# Crystals of four elements, with calculated transverse speed of sound, Young's modulus and elastic constant C13

Here you will find 11 crystals of four elements, each with its transverse speed of sound, Young's modulus and elastic constant C13. None of these values are measured. They come from SevenNet-l3i5 calculations run in SevenNet.

| crystal | structure | transverse speed of sound (km/s) | Young's modulus (GPa) | C13 (GPa) |
|---|---|---|---|---|
| TaCuAg2Te4 | P-42m | 1.16 | 21.1 | 10.0 |
| GeSnTeSe | R3m | 1.59 | 38.2 | 25.2 |
| ZnHgTeSe | R3m | 1.52 | 40.5 | 25.8 |
| Mg2Zn2SeS3 | P3m1 | 2.51 | 54.9 | 39.4 |
| BaSrPb2O6 | P4/mmm | 2.73 | 143.7 | 57.0 |
| Sc2SnPbO6 | R-3 | 3.05 | 140.2 | 62.9 |
| TiMn2SnO6 | R3 | 3.04 | 131.0 | 103.0 |
| Y2Sc2InN5 | R3m | 4.15 | 250.1 | 104.5 |
| TiAl2Mo3C2 | P3m1 | 3.19 | 169.7 | 123.5 |
| TiVSiC | R3m | 3.77 | 181.6 | 169.3 |
| ZrHf4CN4 | R3m | 3.28 | 333.9 | 183.2 |

- As a rule, the elastic constant C13 is higher where the Young's modulus is higher. This is a tendency, not a strict law.
- BaSrPb2O6 and TiMn2SnO6 are an example where the tendency fails: the Young's modulus of BaSrPb2O6 is higher (143.7 GPa against 131.0 GPa), and still its elastic constant C13, 57.0 GPa, is lower than the 103.0 GPa found for TiMn2SnO6.
- Of the crystals in the table, 3 contain carbon. Their elastic constant C13 averages 158.7 GPa, while the other crystals average 53.5 GPa.